The table covers 8 crystals of space group Pmc2_1 that contain nickel. Its columns give the density of states near the Fermi level, density and lattice parameter c, as calculated with PBE in the unnamed plane-wave code. The mean atomic mass was not computed in the calculations. It is derived from the formula.

| crystal | DOS within 0.2 eV of the Fermi level (states/eV per atom) | mean atomic mass (u) | density (g/cm³) | c (Å) |
|---|---|---|---|---|
| NiPdSn2 | 0.302 | 101 | 9.0 | 5.99 |
| NiPdGe2 | 0.300 | 78 | 8.5 | 5.60 |
| NiIrSi2 | 0.339 | 77 | 9.5 | 5.42 |
| NiPdSi2 | 0.260 | 55 | 6.7 | 5.41 |
| NiPtSi2 | 0.247 | 77 | 9.3 | 5.41 |
| CoNiGe2 | 0.363 | 66 | 8.1 | 5.30 |
| Ni2SiGe | 0.305 | 55 | 7.0 | 5.25 |
| TiAl2Ni | 0.797 | 40 | 4.6 | 4.85 |

Crystals with a higher mean atomic mass mostly have a larger lattice parameter c as well. CoNiGe2 and NiPdSi2 are an exception. CoNiGe2 has the higher mean atomic mass (66 u against 55 u). Yet its lattice parameter c is smaller, at 5.30 Å against 5.41 Å. The mean lattice parameter c is 5.67 Å for the 3 crystals that contain palladium. It is 5.25 Å for the rest.